# Point defects in crystals that contain germanium and their calculated maximum shift of a host atom, defect formation energy and outward shift of the neighbours

The following table holds 9 point defects in crystals that contain germanium. For each of them the maximum shift of a host atom, defect formation energy and outward shift of the neighbours were calculated with PBE, and the program used was the unnamed code.

| crystal | crystal structure | defect | max. shift of a host atom (Å) | defect formation energy (eV) | mean outward shift of neighbours (Å) |
|---|---|---|---|---|---|
| Ge4Se7S | C2 | Ge vacancy (next to 4 Se), cell of 35 atoms | 1.0 | 2.25 | -0.631 |
| Si3Ge3Sn2 | Cm | Si vacancy (site 3 of 3), cell of 31 atoms | 1.1 | 1.77 | -0.342 |
| SiGe2Pb3C6 | P31m | C-on-Ge antisite, cell of 36 atoms | 0.4 | 4.40 | -0.332 |
| Si3GeSn4O16 | Imm2 | O vacancy (site 5 of 8), cell of 23 atoms | 0.6 | 3.59 | -0.151 |
| ScFeGe | P-62m | Ge vacancy (next to 6 Fe and 3 Sc), cell of 26 atoms | 0.4 | 2.29 | -0.135 |
| TiPdGe | P-62m | Ti vacancy, cell of 26 atoms | 0.5 | 2.21 | 0.009 |
| Mg2SiGeO6 | R3 | Mg vacancy (site 1 of 2), cell of 39 atoms | 0.2 | 8.41 | 0.090 |
| MgZnSiGeO6 | R3 | Ge-on-Mg antisite, cell of 40 atoms | 0.1 | 5.19 | 0.109 |
| MgGeO3 | C2/m | Mg vacancy, cell of 29 atoms | 0.3 | 9.53 | 0.145 |

As a rule of thumb, a higher defect formation energy goes with a smaller maximum shift of a host atom in this table, with some exceptions. One exception: the Mg vacancy in MgGeO3 has a higher defect formation energy than the Ge-on-Mg antisite in MgZnSiGeO6 (9.53 eV against 5.19 eV), while its maximum shift of a host atom is larger (0.3 Å against 0.1 Å). The energies below are for neutral defects, with atoms exchanged with the pure elements.